**Calculated substitution energy and maximum gap near the Fermi level of germanium-doped crystals that contain arsenic**

The substitution energy and maximum gap near the Fermi level of 9 germanium-doped crystals that contain arsenic were obtained from r2SCAN calculations run in GPAW 26.7.0, and the results are tabulated here.

```
crystal     crystal structure                      defect  substitution energy (eV)  max. gap near the Fermi level (eV)
AlInSbAs                  R3m  Ge-doped, cell of 28 atoms                     1.635                                0.36
GaB5As6                    Cm  Ge-doped, cell of 36 atoms                     0.739                                0.51
OsAs2                    Pnnm  Ge-doped, cell of 24 atoms                     1.033                                0.69
AlInAs2                 P-4m2  Ge-doped, cell of 32 atoms                     2.087                                0.74
Al2SbAs                   R3m  Ge-doped, cell of 28 atoms                     0.962                                0.94
Zn2Si2As3P                 C2  Ge-doped, cell of 32 atoms                     1.673                                1.15
Al2In2AsP3               Pmm2  Ge-doped, cell of 32 atoms                     2.406                                1.17
Al6AsP5                    Cm  Ge-doped, cell of 36 atoms                     2.774                                1.46
AlAs              zinc blende  Ge-doped, cell of 54 atoms                     2.295                                1.59
```

The calculated maximum gap near the Fermi level was largest for Ge-doped AlAs (1.59 eV) and smallest for Ge-doped AlInSbAs (0.36 eV). Crystals with a higher substitution energy mostly had a larger maximum gap near the Fermi level as well.

The tendency did not hold for Ge-doped AlInSbAs and Ge-doped Al2SbAs. Ge-doped AlInSbAs had a substitution energy of 1.635 eV and a maximum gap near the Fermi level of 0.36 eV, while Ge-doped Al2SbAs had 0.962 eV and 0.94 eV, so the higher substitution energy came with the smaller maximum gap near the Fermi level. Splitting the table into the 3 crystals that contain phosphorus and the rest gave mean maximum gaps near the Fermi level of 1.26 eV and 0.80 eV.

Only neutral defects were considered, and their energies assumed exchange of atoms with the pure elements.